### Calculated values of band gap and formation energy for crystals of space group Cmmm that contain oxygen

The table lists 8 crystals of space group Cmmm that contain oxygen together with their band gap and formation energy, calculated with r2SCAN in GPAW. Unlike the other columns, the mean atomic mass is obtained from the formula and not from calculation.

```
crystal     mean atomic mass (u)  band gap (eV)  formation energy (eV/atom)
VCoO4                      28.98            0.0                     -1.8933
ScNbN2O                    36.38            1.6                     -2.0358
CrWO6                      41.48            0.0                     -1.7217
ZnGeO2                     42.50            0.7                     -1.0008
WMoO6                      46.97            0.5                     -2.1148
ZrHf2NbO8                  55.76            0.0                     -3.4444
WMoO4                      57.30            0.0                     -2.0393
HfTi2Pb3O9                 69.32            2.4                     -2.5672
```

Of the crystals listed, 3 contain tungsten. Their mean band gap is 0.2 eV, while that of the others is 0.9 eV. The band gap gives no reliable indication of the mean atomic mass in this set. It should be kept in mind that these calculations say nothing about whether all of the crystals can be made. Several of them exist only on paper.